GPAW was used with PBEsol to calculate the Young's modulus and bulk modulus of 12 crystals that contain oxygen. The table gives the results. Mean atomic mass depends only on the formula. It is not a result of the calculations.

| crystal | mean atomic mass (u) | Young's modulus (GPa) | bulk modulus (GPa) |
|---|---|---|---|
| SrPbO2 (P4/mmm) | 81.70 | 124.73 | 97.67 |
| YBiO3 (P3m1) | 69.18 | 112.40 | 132.48 |
| ZrPb2O6 (P-3m1) | 66.85 | 162.16 | 153.84 |
| KNa2AuO (P4/mmm) | 59.61 | 42.63 | 28.48 |
| OsO3 (ReO3 type) | 59.56 | 325.89 | 249.81 |
| BaSrZr2O6 (P4/mmm) | 50.34 | 238.27 | 160.49 |
| HgAs2O6 (P-31m) | 49.60 | 117.71 | 140.73 |
| CsLuC2O6 (C2/c) | 42.79 | 58.38 | 37.80 |
| GeO2 (rutile) | 34.88 | 338.77 | 241.62 |
| ScAlO3 (R3c) | 23.99 | 262.99 | 192.32 |
| TiSiO4 (F-43m) | 23.32 | 70.93 | 116.07 |
| MgSiO3 (R3c) | 20.08 | 373.44 | 241.81 |

For OsO3, the bulk modulus is 249.81 GPa. No other crystal here reaches that. At the other end stands KNa2AuO, with 28.48 GPa. Where the Young's modulus is higher, the bulk modulus is mostly higher too. SrPbO2 is an exception. Its Young's modulus is higher than that of YBiO3, 124.73 GPa against 112.40 GPa. Yet its bulk modulus is lower, 97.67 GPa against 132.48 GPa.